Each of the 6 point defects in crystals that contain silicon below appears with its gap between filled and empty levels and maximum atomic spin moment, computed with PBEsol in GPAW 26.7.0.

| crystal | crystal structure | defect | gap between filled and empty levels (eV) | max. spin moment of an atom (μB) |
|---|---|---|---|---|
| Si3Ge3N8 | C2 | Ge vacancy (site 1 of 2), cell of 27 atoms | 0.00 | 0.247 |
| SiO2 | C222_1 | Si vacancy, cell of 35 atoms | 0.49 | 0.519 |
| Sc2Si2O7 | C2/m | Mn-doped, cell of 33 atoms | 0.78 | 3.581 |
| Cs2SiAs2 | Ibam | 12.5% Sn | 0.00 | 0.160 |
| CsRbSiAs2 | Ima2 | Sn-doped, cell of 30 atoms | 0.15 | 0.160 |
| Si3N4 | I-43d | Si-on-N antisite, cell of 28 atoms | 0.22 | 0.226 |

On the whole, the gap between filled and empty levels follows the maximum atomic spin moment, with a larger maximum atomic spin moment usually accompanied by a larger gap between filled and empty levels. Compared with Sn-doped CsRbSiAs2, the Ge vacancy in Si3Ge3N8 has the larger maximum atomic spin moment (0.247 μB against 0.160 μB), but its gap between filled and empty levels, 0.00 eV, is smaller than the 0.15 eV of Sn-doped CsRbSiAs2.